I calculated the band gaps of 11 crystals of space group Pmn2_1 that contain sulfur with r2SCAN+rVV10, using VASP, and collected the results in the table below. The structures used here had already been relaxed with rev-vdW-DF2. The mean atomic mass follows from the chemical formula alone, so it is not a computed result.

```
crystal,band gap (eV),mean atomic mass (u)
Re2TeS3,0.0,99
WSnS4,0.0,72
CuGeSeS,0.0,62
Zr2TeS3,0.0,68
Mo2TeS3,0.3,69
W2TeS3,0.4,99
GePbSeS,0.6,98
Sn2SeS,0.8,87
GeSnSeS,0.9,76
Ge2SeS,1.0,64
PbSnS2,1.3,98
```

For the 4 crystals that contain tellurium, the band gap averages 0.2 eV, against 0.7 eV for the remaining ones. Across this table, the mean atomic mass shows no clear dependence on the band gap.